# Surface energy, density of states near the Fermi level, mean nearest-neighbour distance and work function of films with (001) faces

The following table holds calculated surface energy, density of states near the Fermi level, mean nearest-neighbour distance and work function for 10 films with (001) faces. VASP 6.6.1 was used with PBEsol for all of them.

```
crystal        crystal structure    film  surface energy (J/m²)  DOS within 0.2 eV of the Fermi level (states/eV per atom)  mean nearest-neighbour distance (Å)  work function (eV)
Ti2Cu(001)                I4/mmm   5.3 Å                    2.8                                                       2.60                                2.621               4.098
Pd(001)                      fcc   3.9 Å                    1.9                                                       2.08                                2.690               5.236
AlCo(001)                  P2_13   6.8 Å                    2.4                                                       1.34                                2.359               4.614
TiRu2(001)              I4_1/amd  17.6 Å                    2.7                                                       1.24                                2.616               4.690
Ni2Cu2Ru(001)               C2/m   4.1 Å                    2.1                                                       1.08                                2.427               4.505
Ti2MoSi6(001)               C222   6.5 Å                    2.2                                                       0.86                                2.550               3.710
MnCu2Sn(001)                Cmcm   8.6 Å                    1.2                                                       0.50                                2.611               4.385
Nb2CN(001)                  Pmmn  18.8 Å                    2.2                                                       0.42                                2.163               3.529
ZrTa2C3(001)              I4/mmm  20.3 Å                    1.9                                                       0.34                                2.200               3.744
ZrN(001)               rock salt  13.7 Å                    1.6                                                       0.30                                2.225               2.357
```

The mean nearest-neighbour distance ranges from 2.163 Å for Nb2CN(001) to 2.690 Å for Pd(001). As a rule, a higher density of states near the Fermi level goes with a larger mean nearest-neighbour distance in this table. An exception is AlCo(001). Its density of states near the Fermi level of 1.34 states/eV per atom is higher than the 0.50 states/eV per atom of MnCu2Sn(001). Its mean nearest-neighbour distance of 2.359 Å is smaller than the 2.611 Å of MnCu2Sn(001).